The band gaps reported here for 11 crystals that contain oxygen are calculated values. I obtained them with PBE, as implemented in FLEUR MaX-R8.1, and list them in the table. I took the crystal structures from earlier relaxations performed with r2SCAN. The mean atomic mass follows from the formula and does not depend on the calculations.

| crystal | structure | mean atomic mass (u) | band gap (eV) |
|---|---|---|---|
| TiO | C2/m | 32 | 0.00 |
| Mg6WTeO12 | R-3 | 32 | 3.54 |
| KScSn2O6 | P4/mmm | 42 | 1.72 |
| Ga2CO | P3m1 | 42 | 0.00 |
| SrAl2PbO6 | P4/mmm | 44 | 0.00 |
| BaHfAl2O6 | P4/mmm | 47 | 2.14 |
| Ce3ZrO8 | P4/mmm | 53 | 1.93 |
| In2O3 | R-3c | 56 | 1.18 |
| CaIrS2O | Cmcm | 62 | 0.00 |
| LaLuO3 | P2_1/m | 72 | 3.90 |
| ZrTeO | half-Heusler | 78 | 0.59 |

I see no systematic connection between the band gap and the mean atomic mass in these data.